Below are the density and refractive index of 8 crystals that contain barium. The calculations used r2SCAN as implemented in the unnamed plane-wave code. No calculation is needed for the mean atomic mass, since the formula determines it.

```
crystal	density (g/cm³)	long-wavelength refractive index	mean atomic mass (u)
BaSrTe2 (R-3m)	4.89	2.31	120
Ba2HfTiO6 (Fm-3m)	7.29	2.24	60
BaCu2O2 (I4_1/amd)	5.98	2.35	59
BaC2 (C2/m)	3.82	1.84	54
BaSrTe4O12 (Amm2)	5.94	2.03	52
BaSrTi2O6 (Amm2)	5.55	2.33	42
BaTiF6 (R-3m)	4.34	1.59	37
BaSnP2O8 (C2/m)	4.35	1.67	37
```

There is a tendency for the density to be higher when the refractive index is higher. The tendency does not hold for BaSrTe2 and BaSrTe4O12. Although BaSrTe2 has a higher refractive index (2.31 against 2.03), its density of 4.89 g/cm³ is lower than the 5.94 g/cm³ of BaSrTe4O12. Averaged over the 3 crystals that contain strontium, the refractive index is 2.22. For the rest it is 1.94.